Data on crystals of three elements: net spin moments per atom

Calculated with r2SCAN in VASP 6.6.1, the net spin moments per atom of 11 crystals of three elements are set out below. The structures used had previously been relaxed with PBEsol. Unlike the other values, the mean atomic mass is fixed by the formula and was not calculated.

```
crystal,structure,net moment per atom (μB),mean atomic mass (u)
FeCoPt2,Pmmm,1.5,126.23
Mn3PtN,R-3m,0.0,74.78
BaRuO3,cubic perovskite,0.5,57.28
MnNiF4,Cmmm,0.5,31.60
GaFe2Co,Heusler,1.7,60.09
CrAuS2,R-3m,0.0,78.27
GdNbO4,C2/c,1.2,52.36
EuGeN2,P3m1,1.7,63.15
KVS2,R3m,0.5,38.54
CuSnO3,R-3,0.2,46.05
MnCoP,P-62m,1.0,48.28
```

Averaged over the 3 crystals that contain cobalt, the net spin moment per atom is 1.4 μB. For the others the mean is 0.6 μB. No clear pattern links the mean atomic mass to the net spin moment per atom in these data.